Calculated distance to the site's neighbours and substitution energy of point defects in crystals that contain tantalum

The table collects calculated distance to the site's neighbours and substitution energy for 9 point defects in crystals that contain tantalum. The method was PBE, and the unnamed program.

```json
[
  {"crystal": "TiTaSi4", "crystal structure": "C2/m", "defect": "Ni-doped, cell of 36 atoms", "mean distance to neighbours (Å)": 2.585, "substitution energy (eV)": -1.470},
  {"crystal": "Ti3TaSi4", "crystal structure": "Pmmm", "defect": "Zr-doped, cell of 32 atoms", "mean distance to neighbours (Å)": 2.853, "substitution energy (eV)": -0.477},
  {"crystal": "TaWN2", "crystal structure": "Pmm2", "defect": "O-doped, cell of 24 atoms", "mean distance to neighbours (Å)": 2.269, "substitution energy (eV)": -0.036},
  {"crystal": "TaCo2", "crystal structure": "cubic Laves", "defect": "Ni-doped, cell of 24 atoms", "mean distance to neighbours (Å)": 2.385, "substitution energy (eV)": -0.025},
  {"crystal": "TaSn2Se3S3", "crystal structure": "–", "defect": "I-doped, sheet, cell of 27 atoms", "mean distance to neighbours (Å)": 3.146, "substitution energy (eV)": -0.007},
  {"crystal": "Ta6In5", "crystal structure": "P6_3/mmc", "defect": "Pb-doped, cell of 44 atoms", "mean distance to neighbours (Å)": 3.023, "substitution energy (eV)": 0.664},
  {"crystal": "TaAlRu2", "crystal structure": "P4/mmm", "defect": "Zn-doped, cell of 32 atoms", "mean distance to neighbours (Å)": 2.690, "substitution energy (eV)": 0.987},
  {"crystal": "Ta4As3P", "crystal structure": "C2", "defect": "Sb-doped, cell of 32 atoms", "mean distance to neighbours (Å)": 2.722, "substitution energy (eV)": 1.683},
  {"crystal": "YTaO4", "crystal structure": "P2/c", "defect": "N-doped, cell of 24 atoms", "mean distance to neighbours (Å)": 2.003, "substitution energy (eV)": 5.196}
]
```

The highest substitution energy in the table belongs to N-doped YTaO4, at 5.196 eV, and the lowest to Ni-doped TiTaSi4, at −1.470 eV. The distance to the site's neighbours and the substitution energy of these crystals do not appear to be related in any clear way.